**Crystals of two elements compared by band gaps**

Here we compare 17 crystals of two elements by their band gaps. The values are not measured but calculated, with PBE0@PBE in GPAW 26.7.0. The geometries were not relaxed with the method used here but beforehand with PBE. Note the difference in kind: the mean atomic mass comes from the formula, not from the calculations.

| crystal | band gap (eV) | mean atomic mass (u) |
|---|---|---|
| NaGe (I4_1/acd) | 1.6 | 48 |
| Si13Ge3 (Pm) | 1.8 | 36 |
| Sn3N4 (Fd-3m) | 1.9 | 59 |
| GaP (R-3m) | 2.1 | 50 |
| WO3 (P6/mmm) | 2.8 | 58 |
| WO3 (P4/nmm) | 2.8 | 58 |
| Ta3N5 (Cmcm) | 3.0 | 77 |
| SiC3 (R3m) | 3.1 | 16 |
| ZnO (P4_2/mnm) | 3.2 | 41 |
| HfS2 (I-42d) | 4.2 | 81 |
| Ga2O3 (Ia-3) | 4.5 | 37 |
| Ga2O3 (R-3) | 4.8 | 37 |
| CdF2 (Pnma) | 5.6 | 50 |
| Y2O3 (C2/m) | 6.5 | 45 |
| CsCl (CsCl type) | 7.1 | 84 |
| BaF2 (fluorite) | 9.4 | 58 |
| SrF2 (Pnma) | 9.9 | 42 |

In this table, band gap and mean atomic mass show no clear relation to each other. Averaged over the 3 crystals that contain fluorine, the band gap is 8.3 eV. Over the remaining crystals it is 3.5 eV.